# Calculation record: density and volume per atom of crystals that contain silicon

Listed below are 10 crystals that contain silicon with their density and volume per atom, calculated in UPET at the PET-OMat-S+D3(BJ) level. The column of mean atomic mass is derived from the formula alone.

| crystal | structure | mean atomic mass (u) | density (g/cm³) | volume per atom (Å³) |
|---|---|---|---|---|
| Si2GeSn3N8 | Pm | 42.64 | 5.2 | 13.70 |
| CdSiN2 | R3m | 42.13 | 5.7 | 12.17 |
| Hf2SiSnO8 | P-1 | 52.65 | 7.8 | 11.21 |
| ZrPtSi | half-Heusler | 104.80 | 9.4 | 18.61 |
| ZrSiS | P4/nmm | 50.46 | 5.1 | 16.55 |
| Mg2SiSnN4 | I-4 | 31.43 | 4.3 | 12.21 |
| Si3Ge3N8 | P-6 | 29.59 | 4.3 | 11.41 |
| SiS2 | Ibam | 30.74 | 2.1 | 23.78 |
| Mg2SiSnN4 | I-42m | 31.43 | 4.3 | 12.10 |
| ZrHfSi2Ge2N8 | Pm | 41.66 | 5.3 | 13.10 |

In this set, the volume per atom does not follow the mean atomic mass in any clear way. Splitting the table gives 6 crystals that contain nitrogen, with a mean volume per atom of 12.45 Å³. The other crystals average 17.54 Å³.